Formation energy, bulk modulus and longitudinal speed of sound in crystals that contain tin

We use GPAW to calculate, with PBEsol, the formation energy, bulk modulus and longitudinal speed of sound of 19 crystals that contain tin. The table collects the results.

```
crystal	formation energy (eV/atom)	bulk modulus (GPa)	longitudinal speed of sound (km/s)
HfSnO4 (Cmmm)	-2.63	209.28	6.46
Hf2GeSnO8 (Cmm2)	-2.57	218.86	6.68
Sr2SnPbO6 (Fm-3m)	-1.98	138.40	5.76
SiSn3O8 (R-3)	-1.84	236.59	7.49
CsRbSnCl6 (F-43m)	-1.59	12.31	2.49
ZnSnO3 (R32)	-1.59	172.95	6.07
ZnCdSn2O6 (R3)	-1.54	176.72	6.21
Ba2SnS3 (P-3m1)	-1.53	50.65	4.29
SnSbClO2 (Cmcm)	-1.30	60.87	4.12
MgSn2Br6 (P-31m)	-1.10	33.19	3.27
GeSnO3 (cubic perovskite)	-1.07	171.39	6.66
ScAuSn (half-Heusler)	-0.84	102.43	4.31
RbSn2AsBr2 (P-6m2)	-0.77	31.12	3.11
Hf4Ni4GeSn3 (P-43m)	-0.70	144.86	4.93
ScCuSn (half-Heusler)	-0.61	95.40	5.17
Sn6SeS5 (P-3m1)	-0.46	59.92	4.35
Sn4TeSeS6 (R3m)	-0.38	39.15	3.78
Si3Sn5 (P-43m)	0.13	55.31	4.45
SiSnC2 (P-4m2)	0.34	175.67	7.84
```

SiSn3O8 has the highest bulk modulus in the table, 236.59 GPa, and CsRbSnCl6 has the lowest bulk modulus, 12.31 GPa. The bulk modulus and the longitudinal speed of sound mostly go up together in this table.

Compare HfSnO4 and SiSnC2. The bulk modulus of HfSnO4 is higher, 209.28 GPa against 175.67 GPa, but its longitudinal speed of sound is lower: 6.46 km/s against 7.84 km/s. On average, the bulk modulus is 173.13 GPa for the 8 crystals that contain oxygen and 72.73 GPa for the others.